Computed change in volume per atom, maximum atomic spin moment and distance to the site's neighbours, point defects in crystals that contain selenium

For each of 6 point defects in crystals that contain selenium, the change in volume per atom, maximum atomic spin moment and distance to the site's neighbours were calculated with r2SCAN+D3(BJ) using the unnamed plane-wave code and are given in the table below.

\begin{tabular}{lrrrrr}
\hline
crystal & crystal structure & defect & change in volume (\%) & max. spin moment of an atom (μB) & mean distance to neighbours (Å) \\
\hline
WSe2 & P6\_3/mmc & Ge-doped, cell of 54 atoms & 0.998 & 0.2 & 2.5616 \\
Cd3SeS2 & I-4m2 & P-doped, cell of 30 atoms & -0.759 & 0.2 & 2.5028 \\
InSe & R3m & Pd-doped, cell of 28 atoms & -1.147 & 0.4 & 2.5070 \\
InHgAsSe & R3m & Ti-doped, cell of 28 atoms & -1.015 & 0.7 & 2.4943 \\
GaSe & P6\_3/mmc & Ni-doped, cell of 32 atoms & -1.175 & 0.8 & 2.3182 \\
MoSe2 & P6\_3/mmc & 25\% V & -0.177 & 1.1 & 2.4818 \\
\hline
\end{tabular}

The extremes of distance to the site's neighbours are 2.5616 Å for Ge-doped WSe2 and 2.3182 Å for Ni-doped GaSe. The maximum atomic spin moment and the distance to the site's neighbours tend to move in opposite directions. Where the maximum atomic spin moment is larger, the distance to the site's neighbours is mostly smaller. Pd-doped InSe departs from the tendency relative to P-doped Cd3SeS2: a larger maximum atomic spin moment (0.4 μB against 0.2 μB) with a larger distance to the site's neighbours (2.5070 Å against 2.5028 Å).